Table of Fermi velocity, lattice parameter a, maximum zone-centre phonon frequency without LO shift and density of states near the Fermi level for crystals with the rock-salt structure

For 8 crystals with the rock-salt structure, we worked out the Fermi velocity, lattice parameter a, maximum zone-centre phonon frequency without LO shift and density of states near the Fermi level. The method was WC, and the program was SIESTA 5.4.2. The table shows the values.

| crystal | mean Fermi velocity (×10⁵ m/s) | a (Å) | max. phonon at Γ, no LO shift (cm⁻¹) | DOS within 0.2 eV of the Fermi level (states/eV per atom) |
|---|---|---|---|---|
| LuBi | 7.8 | 6.1399 | 121 | 0.2 |
| ScSe | 6.5 | 5.4324 | 239 | 0.6 |
| ScS | 7.6 | 5.1521 | 321 | 0.5 |
| TaSi | 6.6 | 5.1121 | 368 | 0.6 |
| ZrN | 10.4 | 4.5701 | 493 | 0.3 |
| TaB | 6.4 | 4.5686 | 602 | 0.2 |
| TaC | 9.7 | 4.4541 | 558 | 0.3 |
| TiN | 7.3 | 4.2195 | 531 | 0.4 |

LuBi has the largest lattice parameter a in the table, at 6.1399 Å. TiN has the smallest lattice parameter a, at 4.2195 Å. Crystals with a higher maximum zone-centre phonon frequency without LO shift mostly have a smaller lattice parameter a. This is a trend, not a strict rule. TaB does not fit the trend when compared with TiN. It has the higher maximum zone-centre phonon frequency without LO shift of the two (602 cm⁻¹ and 531 cm⁻¹). However, its lattice parameter a is larger (4.5686 Å and 4.2195 Å).